# Table of Young's modulus and basal-plane product of resistivity and mean free path for crystals of space group P-6m2

Calculated with PBEsol in the unnamed plane-wave code, the Young's modulus and basal-plane product of resistivity and mean free path of 10 crystals of space group P-6m2 are collected in the table below.

```
crystal,Young's modulus (GPa),basal-plane product of resistivity and mean free path (×10⁻¹⁶ Ω m²)
RhRu3,473.71,4.873
AlWC2,266.92,14.461
AgSn3,26.28,8.671
Mo2AlC,324.47,8.480
TiAl2Ag,163.31,13.230
Ta2MoN3,519.66,10.789
Mo2AsN,352.99,12.158
In2Ni3Ag,126.61,14.912
TiTaAg2,123.45,10.546
NbMo2CN2,600.11,13.002
```

Of all entries, NbMo2CN2 has the highest Young's modulus, at 600.11 GPa, and AgSn3 the lowest, at 26.28 GPa. For this set of crystals, Young's modulus and basal-plane product of resistivity and mean free path vary without any clear connection. A mean Young's modulus of 109.91 GPa is found for the 4 crystals that contain silver, against 422.98 GPa for the others.